Crystals that contain sulfur: formation energy, band gap, density and mean nearest-neighbour distance

Consider 6 crystals that contain sulfur. For each of them, formation energy, band gap, density and mean nearest-neighbour distance were calculated with PBEsol, using VASP 6.6.1, and the results are collected in the table.

```
crystal	structure	formation energy (eV/atom)	band gap (eV)	density (g/cm³)	mean nearest-neighbour distance (Å)
HgS	P4_2/mnm	-0.1460	0.0	7.192	2.505
Cu3SbS4	I-42m	-0.2623	0.0	4.814	2.289
TaCuS3	Amm2	-0.4953	0.0	6.566	2.328
RbAgS	P4/nmm	-0.6075	0.6	5.092	2.873
TiNbS4	I4_1/a	-0.9184	0.0	4.077	2.341
Mg2ZnCdS4	P4mm	-0.9868	0.6	4.155	2.553
```

Mean nearest-neighbour distance and band gap tend to move together here, a larger mean nearest-neighbour distance mostly coming with a larger band gap. The mean nearest-neighbour distance ranges from 2.289 Å for Cu3SbS4 up to 2.873 Å for RbAgS.

Compared with measurement, band gaps from PBEsol are usually too small.